## Calculated maximum gap near the Fermi level and change in volume per atom of chlorine-doped crystals

We look at 11 chlorine-doped crystals. The table gives their maximum gap near the Fermi level and change in volume per atom. The values were calculated in the unnamed code with PBE.

| crystal | crystal structure | defect | max. gap near the Fermi level (eV) | change in volume (%) |
|---|---|---|---|---|
| ZrSn3S8 | R-3m | Cl-doped, cell of 48 atoms | 0.62 | 0.760 |
| SnSe2 | I-42d | Cl-doped, cell of 30 atoms | 0.66 | 2.169 |
| GaInO3 | R-3 | Cl-doped, cell of 40 atoms | 1.20 | 4.137 |
| Zn2SeS | P3m1 | Cl-doped, +1% biaxial strain in the (0001) plane, cell of 36 atoms | 1.31 | 0.528 |
| Al2S3 | Cc | Cl-doped, cell of 30 atoms | 1.55 | 1.711 |
| MgZnO2 | P3m1 | Cl-doped, cell of 36 atoms | 1.56 | 4.454 |
| LuGaIn2O6 | R3 | Cl-doped, cell of 40 atoms | 1.73 | 3.615 |
| ZnS | R3m | Cl-doped, cell of 30 atoms | 1.77 | 2.843 |
| La2Lu2Y2O9 | P3m1 | Cl-doped, cell of 45 atoms | 2.45 | 5.843 |
| Nb2O5 | Pbam | Cl-doped, cell of 28 atoms | 2.55 | 3.668 |
| LuScSi2O7 | C2 | Cl-doped, cell of 33 atoms | 4.47 | 5.203 |

There is a trend. A larger change in volume per atom tends to go with a larger maximum gap near the Fermi level. Not every pair follows the trend. Take Cl-doped GaInO3 and Cl-doped ZnS, with a change in volume per atom of 4.137 % and 2.843 %. The maximum gap near the Fermi level values are 1.20 eV and 1.77 eV. So the maximum gap near the Fermi level of Cl-doped GaInO3 is smaller, against the trend. Of all the crystals, Cl-doped La2Lu2Y2O9 has the largest change in volume per atom. It is 5.843 %. At the other end stands Cl-doped Zn2SeS, with 0.528 %.